What follows are 16 crystals that contain magnesium with their bulk modulus and entropy at 298 K. Every value comes from our own PBEsol calculations in VASP 6.6.1.

| crystal | bulk modulus (GPa) | entropy at 298 K (J/(K·mol of atoms)) |
|---|---|---|
| MgTiB4 (Pmmm) | 204.6 | 10 |
| LiMgN (half-Heusler) | 104.0 | 14 |
| Mg4H5F3 (Imm2) | 66.0 | 14 |
| MgCdC2O6 (R-3) | 109.1 | 16 |
| MgSnO3 (R-3) | 151.8 | 17 |
| CaMg3O4 (Pm-3m) | 143.2 | 18 |
| MgZnF4 (I4_1md) | 106.5 | 22 |
| Mg3ZnSe4 (P-43m) | 51.6 | 34 |
| Mg2Sn (antifluorite) | 44.0 | 34 |
| BaMg2As2 (P-3m1) | 49.1 | 34 |
| Mg3ZnSe4 (Cm) | 51.3 | 34 |
| K2Mg2SbP (Imma) | 25.1 | 36 |
| MgPtSb (half-Heusler) | 102.8 | 36 |
| CaMgCdSb2 (P3m1) | 44.1 | 41 |
| MgAgPdSn (F-43m) | 102.2 | 43 |
| MgHgTeSe (Pmm2) | 43.0 | 44 |

The entropy at 298 K and the bulk modulus mostly move in opposite directions here, with a few crystals out of step. An exception to watch for is MgAgPdSn. Its entropy at 298 K of 43 J/(K·mol of atoms) is above the 34 J/(K·mol of atoms) of Mg2Sn, and still its bulk modulus (102.2 GPa) is higher than that of Mg2Sn (44.0 GPa). MgZnF4 and Mg4H5F3 likewise do not follow the tendency. Although MgZnF4 has the higher entropy at 298 K of the two (22 J/(K·mol of atoms) versus 14 J/(K·mol of atoms)), MgZnF4 has a higher bulk modulus, with 106.5 GPa versus 66.0 GPa for Mg4H5F3. Of all the entries, MgTiB4 has the highest bulk modulus, at 204.6 GPa, and K2Mg2SbP has the lowest, at 25.1 GPa.